We compute the density of states near the Fermi level and substitution energy of 8 rhenium-doped crystals with PBEsol, using VASP, and collect the results in the table below.

| crystal | crystal structure | defect | DOS within 0.4 eV of the Fermi level (states/eV per atom) | substitution energy (eV) |
|---|---|---|---|---|
| Nb3W | Pmmm | Re-doped, −0.8% biaxial strain in the (100) plane, cell of 32 atoms | 0.894 | -0.79 |
| CoWP | Pnma | Re-doped, cell of 24 atoms | 0.627 | 0.33 |
| HfMo2 | cubic Laves | Re-doped, cell of 24 atoms | 0.564 | -0.44 |
| ZrHfWMo3 | R3m | Re-doped, cell of 24 atoms | 0.546 | -0.47 |
| Fe2MoB4 | Immm | Re-doped, cell of 35 atoms | 0.531 | 1.23 |
| IrO2 | P4_2/mnm | Re-doped, cell of 24 atoms | 0.467 | -1.66 |
| NbSi2 | I4/mmm | Re-doped, cell of 27 atoms | 0.300 | -0.17 |
| WSi2 | I4/mmm | Re-doped, cell of 27 atoms | 0.150 | 0.24 |

The substitution energy and the density of states near the Fermi level show no clear relation in this table. The table spans density of states near the Fermi level values between 0.150 states/eV per atom, for Re-doped WSi2, and 0.894 states/eV per atom, for Re-doped Nb3W. The defects here are neutral. Their energies assume that atoms are exchanged with the pure elements.